Calculated surface energy and mean nearest-neighbour distance of films that contain nickel

Calculated surface energy and mean nearest-neighbour distance for 13 films that contain nickel. Method: SevenNet-l3i5. Code: SevenNet 0.13.0.

| crystal | crystal structure | film | surface energy (J/m²) | mean nearest-neighbour distance (Å) |
|---|---|---|---|---|
| FeNi3(311) | Cu3Au type | 5.3 Å | 2.454 | 2.408 |
| NiMo(110) | P4/mmm | 7.4 Å | 2.116 | 2.556 |
| AlCo2Ni(100) | I4/mmm | 7.0 Å | 2.101 | 2.451 |
| TiNiSi(110) | half-Heusler | 9.8 Å | 1.901 | 2.364 |
| FeNiCu(11-20) | P3m1 | 6.2 Å | 1.617 | 2.364 |
| FeNi2(110) | I4/mmm | 3.6 Å | 1.613 | 2.334 |
| HfNiGe(110) | half-Heusler | 6.1 Å | 1.569 | 2.498 |
| HfNi(001) | Cmcm | 8.0 Å | 1.472 | 2.581 |
| Al3NiCu(11-20) | P3m1 | 8.1 Å | 1.326 | 2.438 |
| NiIrSi4(11-20) | R-3m | 3.9 Å | 1.209 | 2.315 |
| CoNiAs2(11-20) | P-3m1 | 3.6 Å | 0.672 | 2.329 |
| LaAlNiSb(100) | Pmn2_1 | 4.2 Å | 0.635 | 2.549 |
| MnNiTe2(11-20) | R-3m | 3.8 Å | 0.376 | 2.613 |

The mean nearest-neighbour distance of MnNiTe2(11-20) is the largest here, 2.613 Å. That of NiIrSi4(11-20) is the smallest, 2.315 Å. Checked surface energy against mean nearest-neighbour distance. No clear relation in this set.